Results for films with (11-20) faces: electron affinity and ionisation energy

This entry records electron affinity and ionisation energy of 12 films with (11-20) faces. The values were calculated with revPBE+D3(BJ), using CP2K. These calculations used structures relaxed previously with PBEsol.

```
crystal,crystal structure,film,electron affinity (eV),ionisation energy (eV)
NaBiS2(11-20),R-3m,8.0 Å,2.772,4.65
Ge3C(11-20),P3m1,7.2 Å,4.304,4.34
GaIn3AsN3(11-20),P3m1,7.1 Å,4.345,4.48
LaLuCO(11-20),R3m,3.6 Å,1.701,2.12
MgO(11-20),wurtzite,6.6 Å,2.295,5.35
GaAlAs2(11-20),R3m,8.0 Å,4.009,5.11
CdTe(11-20),wurtzite,6.9 Å,3.209,5.36
Li2SnN2(11-20),P-3m1,9.8 Å,3.402,4.17
MgZnCd2S4(11-20),P3m1,4.0 Å,3.366,6.32
InGaZnO4(11-20),R3m,5.0 Å,4.434,5.70
ZnSiN2(11-20),P3m1,9.1 Å,3.855,5.01
Al5SbAs4(11-20),R3m,4.1 Å,3.732,5.58
```

In ionisation energy, the table spanned 2.12 eV (LaLuCO(11-20)) to 6.32 eV (MgZnCd2S4(11-20)). The electron affinity and the ionisation energy did not follow each other in any clear way here.